Crystals that contain phosphorus: Young's modulus and Debye temperature

The table below lists Young's modulus and Debye temperature for 8 crystals that contain phosphorus. All values were calculated at the MACE-MPA-0 level with MACE 0.3.16.

```
crystal,structure,Young's modulus (GPa),elastic Debye temperature (K)
Ga4Sb3P,P-43m,72,257.3
AlIn5As2P4,Cm,74,276.5
Al8In2Sb4AsP5,Cm,78,316.3
Al3B2As3P2,R3m,95,407.6
MgCuP,Pnma,114,426.6
Li4Zn4AsP3,P-43m,104,427.7
TaNb3P4,Imm2,284,504.2
MnRuP2,Pmn2_1,264,541.1
```

TaNb3P4 has the highest Young's modulus in this set (284 GPa). The lowest value is that of Ga4Sb3P (72 GPa). In general, the Debye temperature is higher where the Young's modulus is higher. The relation is a tendency, not a rule. MgCuP and Li4Zn4AsP3 do not follow this tendency. MgCuP has the higher Young's modulus (114 GPa against 104 GPa), but its Debye temperature (426.6 K) is lower than that of Li4Zn4AsP3 (427.7 K). The mean Young's modulus is 88 GPa over the 4 crystals that contain arsenic and 184 GPa over all other entries.